The table below covers 11 films with (110) faces. For each one it gives the surface energy and mean nearest-neighbour distance as I computed them with PBEsol in Quantum ESPRESSO 7.5.

```
crystal       crystal structure    film  surface energy (J/m²)  mean nearest-neighbour distance (Å)
TeSe(110)                P4/mmm   8.6 Å                    0.2                                2.780
BaCa(110)             CsCl type  16.4 Å                    0.4                                3.922
Y2Si2O7(110)               C2/m  16.1 Å                    1.0                                1.740
TiTaO4(110)              I4_1md   4.7 Å                    1.2                                1.890
TiVN2(110)               P4/mmm   4.1 Å                    1.3                                2.019
HfSiO4(110)            I4_1/amd   7.0 Å                    1.4                                1.721
CoSi2(110)             fluorite   3.8 Å                    1.9                                2.267
ZrPtSi(110)        half-Heusler   6.4 Å                    2.2                                2.526
FeNi(110)                P4/mmm   5.2 Å                    2.8                                2.444
Mo(110)                     bcc   6.6 Å                    3.3                                2.643
W(110)                      bcc  13.5 Å                    3.6                                2.687
```

For these entries the mean nearest-neighbour distance and the surface energy look unrelated, at least without a clear trend one way or the other. The surface energy ranges from 0.2 J/m² for TeSe(110) up to 3.6 J/m² for W(110).